## Films that contain titanium and their density of states at the Fermi level, surface energy and work function

The table below lists the density of states at the Fermi level, surface energy and work function of 8 films that contain titanium, as calculated with r2SCAN in the unnamed plane-wave code.

| crystal | crystal structure | film | DOS at the Fermi level (states/eV per atom) | surface energy (J/m²) | work function (eV) |
|---|---|---|---|---|---|
| TiN(110) | rock salt | 5.9 Å | 0.48 | 3.0 | 3.173 |
| Ti2N(110) | I4_1/amd | 10.2 Å | 0.67 | 2.9 | 3.236 |
| TiSi2(010) | Immm | 15.4 Å | 0.52 | 1.9 | 4.361 |
| Ti3Ag(111) | Cu3Au type | 11.7 Å | 1.85 | 1.8 | 4.229 |
| TiWO4(001) | P-42_1m | 11.6 Å | 0.47 | 1.7 | 3.727 |
| ZrTi2N3(010) | Immm | 8.8 Å | 0.43 | 1.5 | 2.451 |
| Ti2NiSn(100) | Ama2 | 9.1 Å | 0.80 | 1.3 | 4.214 |
| MgTiTlAg(110) | F-43m | 12.0 Å | 0.73 | 0.9 | 4.202 |

- A tendency can be seen in the table: a higher density of states at the Fermi level mostly comes with a larger work function.
- An exception is Ti2NiSn(100). Its density of states at the Fermi level of 0.80 states/eV per atom exceeds the 0.52 states/eV per atom of TiSi2(010), but its work function, 4.214 eV, is smaller than that of TiSi2(010), 4.361 eV.
- Of the crystals listed, Ti3Ag(111) has the highest density of states at the Fermi level, 1.85 states/eV per atom, and ZrTi2N3(010) the lowest, 0.43 states/eV per atom.